The density of states near the Fermi level, formation energy and maximum atomic spin moment of 8 crystals of space group Pnnm were obtained from PBEsol calculations performed with VASP 6.6.1 and are collected in the table. The mean atomic mass was determined from the formula of each crystal, not from the calculations.

```
crystal  DOS within 0.2 eV of the Fermi level (states/eV per atom)  formation energy (eV/atom)  max. spin moment of an atom (μB)  mean atomic mass (u)
MnCrAs2                                                      0.638                     -0.2007                               2.5                    64
VS2                                                          0.530                     -0.8748                               0.9                    38
MnCrSb2                                                      0.568                      0.0589                               2.9                    88
MnCrBi2                                                      0.624                      0.3553                               3.3                   131
MnCrP2                                                       0.625                     -0.5686                               0.8                    42
CrSb2                                                        0.551                      0.1046                               2.0                    99
FeHSe2                                                       0.452                     -0.1844                               0.7                    54
CrGeTe2                                                      0.276                      0.0538                               3.6                    95
```

A tendency is observed for the mean atomic mass to be higher where the maximum atomic spin moment is larger. VS2 goes against this: its maximum atomic spin moment is larger than that of FeHSe2 (0.9 μB against 0.7 μB), yet its mean atomic mass is lower (38 u against 54 u). The largest maximum atomic spin moment in the table is found for CrGeTe2 (3.6 μB), and the smallest for FeHSe2 (0.7 μB).